# A table of band gaps for crystals of space group R-3

We calculated the band gaps for 13 crystals of space group R-3, using WC in GPAW 26.7.0, and collected the results in the table that follows. The crystal structures were relaxed beforehand with PBE, and these calculations start from those structures. Keep in mind that the mean atomic mass is fixed by the formula and isn't calculated.

| crystal | mean atomic mass (u) | band gap (eV) |
|---|---|---|
| Li16Sb2N8O | 17.87 | 2.342 |
| KSbN2O8 | 26.41 | 2.097 |
| ScFeO3 | 29.76 | 1.081 |
| NaNbO3 | 32.78 | 4.032 |
| GaFeO3 | 34.71 | 0.777 |
| ZnSiCl6 | 38.27 | 2.134 |
| Li2TaNbO6 | 38.37 | 2.741 |
| Li2NbBiO6 | 41.18 | 1.293 |
| ZnGeCl6 | 43.84 | 1.345 |
| ZnSnCl6 | 49.60 | 1.652 |
| MgHfO3 | 50.16 | 4.985 |
| ZnPbCl6 | 60.66 | 0.779 |
| Na2Pb6BiSbO12 | 82.36 | 1.105 |

In this table the band gap and the mean atomic mass don't show any clear relation to each other. The band gap of GaFeO3 is 0.777 eV and that of ZnPbCl6 is 0.779 eV, about the same. Their mean atomic masses, though, come out quite different: 34.71 u and 60.66 u. Of all the crystals here, the band gap is largest for MgHfO3 (4.985 eV) and smallest for GaFeO3 (0.777 eV). Take ZnSiCl6 2.134 eV, ZnGeCl6 1.345 eV, ZnSnCl6 1.652 eV, ZnPbCl6 0.779 eV: only one element changes, down its group, but the band gap neither climbs nor drops all the way through.